**A table of minimum direct gaps for crystals of space group I-4**

This table gathers calculated values of minimum direct gaps for 18 crystals of space group I-4. The calculations used LAK and were run in VASP 6.6.1. The crystal structures were relaxed beforehand with PBEsol. The mean atomic mass is not a calculated result but follows directly from the formula.

```
crystal	mean atomic mass (u)	minimum direct gap (eV)
NaLiAsPN4	24.0	5.25
Li2GePbS4	52.7	2.25
ZnAl2Se4	62.2	3.37
Al2CdS4	42.1	4.01
HgAl2Se4	81.5	2.28
AlGa4Sb5	91.5	1.03
SiGe5N8	35.9	3.03
ZrHfSi2O8	37.8	5.20
HfSi5N8	30.8	4.39
GaInCu2Se4	78.4	0.66
Ga2CdS4	54.3	3.24
In2CdS4	67.2	2.37
MgAg2SiS4	49.5	2.84
Si5CN8	18.9	3.41
ZrSi5N8	24.6	4.24
HfSi2SnO8	40.1	4.12
SrHfTiPbO6	61.7	3.33
Hf2SiGeO8	48.8	5.65
```

As a general tendency, the mean atomic mass is lower in crystals whose minimum direct gap is larger. For Hf2SiGeO8 and Si5CN8 the pattern is reversed: Hf2SiGeO8 leads in minimum direct gap (5.65 eV against 3.41 eV), yet its mean atomic mass is higher (48.8 u against 18.9 u). Likewise, ZnAl2Se4 combines a larger minimum direct gap than MgAg2SiS4 (3.37 eV compared with 2.84 eV) with a mean atomic mass that is higher (62.2 u compared with 49.5 u).